The distance to the site's neighbours, change in volume per atom and substitution energy given here for 17 germanium-doped crystals that contain arsenic come from PET-OMat-S calculations in UPET 0.3.1.

```
crystal,crystal structure,defect,mean distance to neighbours (Å),change in volume (%),substitution energy (eV)
Al6AsP5,Cm,"Ge-doped, cell of 36 atoms",2.43,1.155,2.2
Nb4AsP3,Cc,"Ge-doped, cell of 32 atoms",2.64,0.724,1.6
Al2Ga4As3P3,P3m1,"Ge-doped, cell of 36 atoms",2.45,0.919,1.5
Al7Sb3As2P2,R3m,"Ge-doped, cell of 42 atoms",2.47,0.363,1.4
Al5Sb2As2P,Cm,"Ge-doped, cell of 30 atoms",2.47,0.391,1.3
AlIn5As2P4,Cm,"Ge-doped, cell of 36 atoms",2.58,0.897,1.3
In4AsP3,Pm,"Ge-doped, cell of 32 atoms",2.62,0.961,1.1
Ga2InAsP2,P3m1,"Ge-doped, cell of 24 atoms",2.50,1.115,1.0
AlGa5As5P,Pm,"Ge-doped, cell of 24 atoms",2.51,0.649,1.0
Ga4As3P,P-43m,"Ge-doped, cell of 32 atoms",2.47,0.446,1.0
MgGa2SnAs4,I-42m,"Ge-doped, cell of 32 atoms",2.53,0.516,0.9
Al3SbAsP,P3m1,"Ge-doped, +2.4% biaxial strain in the (0001) plane, cell of 24 atoms",2.48,-0.324,0.6
Mg2CuAgAs2,P-4m2,"Ge-doped, cell of 24 atoms",2.75,0.073,0.6
AlInAsP,R3m,"Ge-doped, cell of 28 atoms",2.44,-1.618,0.4
GaInSbAs,R3m,"Ge-doped, cell of 28 atoms",2.58,-2.057,0.4
FeNiAs4,R-3m,"Ge-doped, cell of 24 atoms",2.52,-0.128,0.0
Na3AsS4,I-43m,"Ge-doped, cell of 32 atoms",2.24,-0.114,-0.1
```

Ge-doped Al6AsP5 has the highest substitution energy in the table (2.2 eV), Ge-doped Na3AsS4 the lowest substitution energy (−0.1 eV). Crystals with a higher substitution energy mostly have a larger change in volume per atom. Ge-doped Al7Sb3As2P2 and Ge-doped Ga2InAsP2 run against the tendency. Ge-doped Al7Sb3As2P2 has the higher substitution energy, 1.4 eV against 1.0 eV, yet the smaller change in volume per atom, 0.363 % against 1.115 %. Ge-doped Nb4AsP3 is also an exception: its substitution energy is higher than that of Ge-doped In4AsP3 (1.6 eV against 1.1 eV), yet its change in volume per atom, 0.724 %, is smaller than the 0.961 % of Ge-doped In4AsP3. Crystals that contain phosphorus (12 in the table) average 1.2 eV in substitution energy, the remaining ones 0.4 eV.